The following table contains maximum gap near the Fermi level, maximum shift of a host atom and outward shift of the neighbours for 10 point defects in crystals that contain zinc. The values were calculated with VASP at the PBEsol level.

```
crystal    crystal structure                                               defect  max. gap near the Fermi level (eV)  max. shift of a host atom (Å)  mean outward shift of neighbours (Å)
MgZnO2                P4/mmm  O vacancy (next to 2 Mg and 4 Zn), cell of 31 atoms                               1.830                          0.144                                -0.065
ZnAl4CdO8                 Cm            O vacancy (site 2 of 8), cell of 27 atoms                               0.933                          0.522                                 0.256
MgZn4O5                   Cm            O vacancy (site 2 of 5), cell of 29 atoms                               1.967                          0.262                                -0.160
Mg2ZnCdO4               R-3m                  Mg-on-Cd antisite, cell of 32 atoms                               1.992                          0.121                                -0.119
ZnBeSe2                 P3m1                         Zn vacancy, cell of 35 atoms                               2.149                          0.229                                -0.179
ZnCdSnO4                Imma                  Cd-on-Sn antisite, cell of 28 atoms                               0.566                          0.189                                 0.154
ZnCdSeS                 P3m1                         Se vacancy, cell of 35 atoms                               1.402                          1.159                                -0.223
Mg2Zn3O5                  Cm    Zn-on-Mg antisite (site 1 of 2), cell of 30 atoms                               1.356                          0.017                                 0.009
MgZn4CdO6               P2/m    Mg-on-Zn antisite (site 2 of 2), cell of 24 atoms                               0.855                          0.026                                -0.019
Zn3CdO4                 P3m1            O vacancy (site 1 of 4), cell of 31 atoms                               1.186                          0.429                                -0.141
```

Crystals with a larger maximum gap near the Fermi level tend to have a smaller outward shift of the neighbours. Against this trend, the outward shift of the neighbours of the Mg-on-Cd antisite in Mg2ZnCdO4 (-0.119 Å) is larger than that of the Se vacancy in ZnCdSeS (-0.223 Å), even though the maximum gap near the Fermi level of the Mg-on-Cd antisite in Mg2ZnCdO4 (1.992 eV) is larger than that of the Se vacancy in ZnCdSeS (1.402 eV). Of all entries, the maximum gap near the Fermi level is largest for the Zn vacancy in ZnBeSe2 (2.149 eV) and smallest for the Cd-on-Sn antisite in ZnCdSnO4 (0.566 eV).